## Crystals of four elements: calculated effective hole mass and mean nearest-neighbour distance

I ran LDA calculations in SIESTA 5.4.2 for 9 crystals of four elements, and the table gives the effective hole mass and mean nearest-neighbour distance that came out of them. Unlike the other columns, the mean atomic mass follows from the formula alone.

| crystal | structure | mean atomic mass (u) | hole mass (mₑ) | mean nearest-neighbour distance (Å) |
|---|---|---|---|---|
| GaBAsN | P-6m2 | 42 | 0.182 | 1.89 |
| Li3Ag3I5Br | P3m1 | 88 | 0.677 | 2.91 |
| Zn3Cd3Te5Se | P3m1 | 104 | 0.167 | 2.65 |
| AlGa5As2P4 | Cm | 54 | 0.202 | 2.36 |
| Mg2In2Te2S3 | P-3m1 | 70 | 0.241 | 2.56 |
| AlSiPS | P3m1 | 30 | 0.439 | 2.29 |
| TiSi2GeO8 | P3m1 | 25 | 1.820 | 1.66 |
| AlGaSbAs | Cm | 73 | 0.080 | 2.50 |
| Al3InSbAs3 | Cm | 68 | 0.158 | 2.49 |

The largest mean nearest-neighbour distance in the table belongs to Li3Ag3I5Br, at 2.91 Å, and the smallest to TiSi2GeO8, at 1.66 Å. As a tendency, the mean nearest-neighbour distance and the mean atomic mass rise together in this table. Li3Ag3I5Br and Zn3Cd3Te5Se go against this: with 2.91 Å against 2.65 Å, Li3Ag3I5Br has the larger mean nearest-neighbour distance, while its mean atomic mass (88 u) is lower than that of Zn3Cd3Te5Se (104 u).